**Calculated density of states near the Fermi level and work function for films with (0001) faces**

Listed here are 17 films with (0001) faces, each with its density of states near the Fermi level and work function as calculated in CP2K 2026.2 at the PBE level. The geometries were taken from an earlier relaxation with PBEsol.

\begin{tabular}{lrrrr}
\hline
crystal & crystal structure & film & DOS within 0.2 eV of the Fermi level (states/eV per atom) & work function (eV) \\
\hline
BaPb3(0001) & R-3m & 5.7 Å & 0.5 & 2.7 \\
Lu(0001) & – & 13 Å, Lu at the surface & 2.2 & 3.2 \\
Ti2O3(0001) & R-3c & 4.6 Å & 0.6 & 3.3 \\
TiAg(0001) & – & 9 Å, Ag at the surface & 1.1 & 3.9 \\
Ga4In2Au3(0001) & P-3m1 & 10.8 Å & 0.4 & 3.9 \\
W2Mo5(0001) & – & 13 Å, Mo at the surface & 0.8 & 4.0 \\
TaWSi4(0001) & – & 9 Å, Ta at the surface & 0.7 & 4.0 \\
Zn(0001) & hcp & 20.9 Å & 0.2 & 4.2 \\
VSi2(0001) & P6\_222 & 16.9 Å & 0.8 & 4.2 \\
NbSi2(0001) & P6\_422 & 6.6 Å & 0.9 & 4.2 \\
Pt2Si3(0001) & P6\_3/mmc & 18.0 Å & 0.3 & 4.3 \\
Zr(0001) & – & 13 Å, Zr at the surface & 1.2 & 4.4 \\
TaSi2(0001) & P6\_422 & 4.4 Å & 0.6 & 4.5 \\
TaCo3(0001) & R-3m & 4.1 Å & 1.9 & 4.5 \\
Zr3CN(0001) & – & 10 Å, C at the surface & 0.7 & 4.7 \\
Al2Cu2Ir(0001) & – & 10 Å, Ir at the surface & 0.6 & 4.8 \\
PtRu2(0001) & – & 13 Å, Pt at the surface & 0.9 & 5.5 \\
\hline
\end{tabular}

No clear trend links the work function to the density of states near the Fermi level in the data shown here. Of all the crystals in the table, PtRu2(0001) has the largest work function at 5.5 eV, while BaPb3(0001) has the smallest at 2.7 eV.